**Crystals of three elements: longitudinal speed of sound, effective electron mass, Young's modulus and elastic constant C33**

This table covers 9 crystals of three elements. For each crystal it gives the longitudinal speed of sound, effective electron mass, Young's modulus and elastic constant C33. The values come from calculations with PBE, run in GPAW 26.7.0.

| crystal | structure | longitudinal speed of sound (km/s) | electron mass (mₑ) | Young's modulus (GPa) | C33 (GPa) |
|---|---|---|---|---|---|
| CuAgBr2 | R3m | 2.895 | 0.141 | 19 | 58.0 |
| InTlTe2 | I4/mcm | 2.224 | 0.172 | 28 | 51.1 |
| NaLiTe | P4/nmm | 3.520 | 0.205 | 35 | 40.2 |
| AlInO3 | R3c | 7.065 | 0.274 | 242 | 246.6 |
| LiInS2 | I-42d | 4.274 | 0.305 | 44 | 55.6 |
| Mg4PCl5 | P-62m | 4.955 | 0.331 | 33 | 82.9 |
| Cs3IBr2 | P-6m2 | 2.049 | 0.389 | 11 | 20.0 |
| LiAlS2 | I-42d | 6.175 | 0.443 | 58 | 63.3 |
| NaYS2 | R-3m | 5.149 | 0.571 | 72 | 66.2 |

Where the Young's modulus is higher, the longitudinal speed of sound is usually higher too. InTlTe2 and CuAgBr2 form an exception. InTlTe2 has the higher Young's modulus of the two, with 28 GPa against 19 GPa. Its longitudinal speed of sound, however, is lower, with 2.224 km/s against 2.895 km/s. Of the crystals in the table, 3 contain indium. For these, the Young's modulus averages 105 GPa. For the rest, it averages 38 GPa.